# Bulk modulus, Young's modulus and mean nearest-neighbour distance of crystals that contain yttrium

Table below has 15 crystals that contain yttrium. Columns: bulk modulus, Young's modulus and mean nearest-neighbour distance. All values calculated with PET-MAD-S 1.6 in UPET 0.3.1.

| crystal | structure | bulk modulus (GPa) | Young's modulus (GPa) | mean nearest-neighbour distance (Å) |
|---|---|---|---|---|
| Y2GaIn2As | Amm2 | 47 | 51 | 2.927 |
| Y2PICl2 | Pmmm | 53 | 75 | 2.800 |
| YAl3 | Cu3Au type | 69 | 139 | 3.005 |
| Y3ScCu4 | Im-3m | 73 | 91 | 2.954 |
| YAu | CsCl type | 79 | 81 | 3.117 |
| Y3CuN | Pm-3m | 85 | 128 | 2.564 |
| YVCu2Si4 | P4mm | 117 | 177 | 2.501 |
| YGaN2 | Cm | 129 | 132 | 2.012 |
| YGaIn4N6 | Cm | 137 | 141 | 2.076 |
| Y2Sc3N5 | Immm | 167 | 322 | 2.287 |
| YIn2N3 | P-3m1 | 167 | 241 | 2.357 |
| YSc2N3 | P-3m1 | 172 | 338 | 2.298 |
| YScAlInN4 | Pm | 193 | 281 | 2.234 |
| YSc2Al2N5 | R-3m | 203 | 341 | 2.173 |
| YGa2N3 | P-3m1 | 209 | 248 | 2.201 |

Trend: higher bulk modulus, smaller mean nearest-neighbour distance. It holds for most rows, not all. Compare YSc2N3 and YGaN2. YSc2N3 has the higher bulk modulus, 172 GPa against 129 GPa. But its mean nearest-neighbour distance is larger, 2.298 Å against 2.012 Å. Largest value of mean nearest-neighbour distance is for YAu (3.117 Å). Smallest is for YGaN2 (2.012 Å).